For 8 films that contain antimony, the ionisation energy, minimum direct gap and electron affinity were calculated with HSE06, using VASP 6.6.1, and are collected in the table below. The geometry of each crystal was taken from a previous relaxation with PBE.

| crystal | crystal structure | film | ionisation energy (eV) | minimum direct gap (eV) | electron affinity (eV) |
|---|---|---|---|---|---|
| In2SbP(110) | – | 9 Å, P at the surface | 5.23 | 0.968 | 4.261 |
| In3SbAsP(100) | Imm2 | 11.1 Å | 5.04 | 1.041 | 3.998 |
| Al5SbAsP3(100) | – | 8 Å, Sb at the surface | 5.90 | 1.909 | 3.996 |
| Ga2SbAs(11-20) | P3m1 | 10.6 Å | 5.14 | 1.313 | 3.840 |
| In2BiSb(11-20) | R3m | 9.5 Å | 4.63 | 0.825 | 3.805 |
| AlGaSbP(11-20) | P3m1 | 4.1 Å | 5.88 | 2.415 | 3.595 |
| In4BiSbP2(11-20) | – | 9 Å, Bi at the surface | 4.94 | 1.359 | 3.579 |
| PbSbBrO2(100) | I4mm | 3.9 Å | 6.37 | 3.517 | 2.875 |

As a tendency, a larger minimum direct gap goes with a higher ionisation energy. A few crystals may depart from it. The trend does not hold for In4BiSbP2(11-20) and In2SbP(110). Although In4BiSbP2(11-20) has the larger minimum direct gap, 1.359 eV compared with 0.968 eV, its ionisation energy of 4.94 eV is lower than that of In2SbP(110), 5.23 eV. No crystal in the table has a minimum direct gap above that of PbSbBrO2(100), which is 3.517 eV, and none has one below that of In2BiSb(11-20), which is 0.825 eV.